Here we summarize LAK calculations in VASP of the volume per atom and lattice parameter c for 10 crystals of space group P4/mmm that contain carbon.

| crystal | volume per atom (Å³) | c (Å) |
|---|---|---|
| ZrHfC2 | 13.0 | 4.7016 |
| ZrTaC2 | 12.2 | 4.5968 |
| HfTaC2 | 11.9 | 4.5603 |
| TaNbCN | 11.3 | 4.5065 |
| TaNbC2 | 11.4 | 4.5042 |
| TiTaC2 | 10.9 | 4.4252 |
| TiNbCN | 10.8 | 4.4239 |
| TiTaCN | 10.6 | 4.3910 |
| Ti2CN | 10.1 | 4.3219 |
| TiVCN | 9.5 | 4.2874 |

The lattice parameter c is largest for ZrHfC2, with 4.7016 Å, and smallest for TiVCN, with 4.2874 Å. There is a tendency for the lattice parameter c and the volume per atom to rise together, so a larger lattice parameter c usually comes with a larger volume per atom. One exception is TaNbCN, with a lattice parameter c of 4.5065 Å and a volume per atom of 11.3 Å³, compared with TaNbC2, with a lattice parameter c of 4.5042 Å and a volume per atom of 11.4 Å³. Its lattice parameter c is larger, but its volume per atom is smaller. Taking only the 5 crystals that contain titanium, the mean lattice parameter c is 4.3699 Å. The remaining crystals average 4.5739 Å.